Calculated with r2SCAN in GPAW, the density of states near the Fermi level and Fermi velocity of 7 crystals of two elements are summarized in the following table. Prior to these calculations, all structures were relaxed with PBEsol. Only the mean atomic mass is derived from the formula, not from the calculations.

| crystal | DOS within 0.2 eV of the Fermi level (states/eV per atom) | mean Fermi velocity (×10⁵ m/s) | mean atomic mass (u) |
|---|---|---|---|
| TiRu (P4/nmm) | 0.777 | 3.54 | 74 |
| Co2Ir (CdI2 type) | 1.011 | 3.72 | 103 |
| CuW (Pmma) | 0.557 | 4.89 | 124 |
| BaHg (CsCl type) | 0.664 | 7.12 | 169 |
| NbMo2 (I4/mmm) | 0.463 | 7.89 | 95 |
| ZrN (rock salt) | 0.316 | 10.65 | 53 |
| GaSb (Immm) | 0.347 | 13.12 | 96 |

A higher Fermi velocity mostly goes together with a lower density of states near the Fermi level. For Co2Ir and TiRu, the trend does not hold: the Fermi velocity is 3.72 ×10⁵ m/s for Co2Ir and 3.54 ×10⁵ m/s for TiRu, whereas the density of states near the Fermi level is 1.011 states/eV per atom and 0.777 states/eV per atom, respectively, so the density of states near the Fermi level of Co2Ir is higher. Of all entries, Co2Ir has the highest density of states near the Fermi level (1.011 states/eV per atom) and ZrN the lowest (0.316 states/eV per atom).